# Point defects in crystals that contain nickel and their calculated distance to the site's neighbours, density of states near the Fermi level and change in volume per atom

For 9 point defects in crystals that contain nickel, the distance to the site's neighbours, density of states near the Fermi level and change in volume per atom were calculated with r2SCAN, using VASP, and are collected in the table that follows.

```
crystal     crystal structure    defect  mean distance to neighbours (Å)  DOS within 0.4 eV of the Fermi level (states/eV per atom)  change in volume (%)
NiSi                    P2_13  6.25% Al                           2.5253                                                      0.386                 2.513
Al3Ni                    R-3m  16.7% Cd                           2.7291                                                      0.399                 5.394
CoNi3Si8                Pm-3m  12.5% As                           2.3932                                                      0.250                 3.763
Ni4CuAuSn2               R-3m    25% Co                           2.8056                                                      0.704                -0.421
TiInNi2               Heusler    25% Hf                           2.6975                                                      0.716                 2.021
AlNi                CsCl type  12.5% Hf                           2.5737                                                      0.469                 4.981
KNi2Sb2P2                Immm    25% Al                           2.3462                                                      0.323                 4.174
CoNi3B2                  Fmm2  16.7% Fe                           2.4602                                                      0.682                 0.388
Al4CoNi3                 Pmmm  16.7% Ag                           2.5669                                                      0.406                 5.150
```

The density of states near the Fermi level ranges from 0.250 states/eV per atom for CoNi3Si8 with 12.5% As to 0.716 states/eV per atom for TiInNi2 with 25% Hf. In most cases, the crystals whose density of states near the Fermi level is higher are also those whose distance to the site's neighbours is larger. The tendency does not hold in every case. Compare CoNi3B2 with 16.7% Fe and Al3Ni with 16.7% Cd: the former has the higher density of states near the Fermi level (0.682 states/eV per atom against 0.399 states/eV per atom), but its distance to the site's neighbours is smaller (2.4602 Å against 2.7291 Å).